### Outward shift of the neighbours and maximum shift of a host atom across zirconium vacancies

Using MACE with MACE-MPA-0, we computed the outward shift of the neighbours and maximum shift of a host atom of 7 zirconium vacancies. The table summarizes the results.

| crystal | crystal structure | defect | mean outward shift of neighbours (Å) | max. shift of a host atom (Å) |
|---|---|---|---|---|
| ZrFe2 | cubic Laves | Zr vacancy, cell of 23 atoms | 0.0 | 0.291 |
| ZrHfAs4 | Pmn2_1 | Zr vacancy, cell of 23 atoms | 0.0 | 0.172 |
| Zr4HfN5 | I4/m | Zr vacancy, cell of 29 atoms | 0.1 | 0.110 |
| ZrN | NiAs type | Zr vacancy, cell of 35 atoms | 0.1 | 0.108 |
| Zr4C3N | Pm-3m | Zr vacancy (next to 4 C and 2 N), cell of 31 atoms | 0.1 | 0.118 |
| Ba2ZrTiO6 | Fm-3m | Zr vacancy, cell of 39 atoms | 0.1 | 0.163 |
| ZrHfTeS3 | – | Zr vacancy, sheet, cell of 35 atoms | 0.2 | 0.431 |

No clear link between maximum shift of a host atom and outward shift of the neighbours appears in these data. Of all entries, the Zr vacancy in ZrHfTeS3 has the largest maximum shift of a host atom, at 0.431 Å, and the Zr vacancy in ZrN the smallest, at 0.108 Å.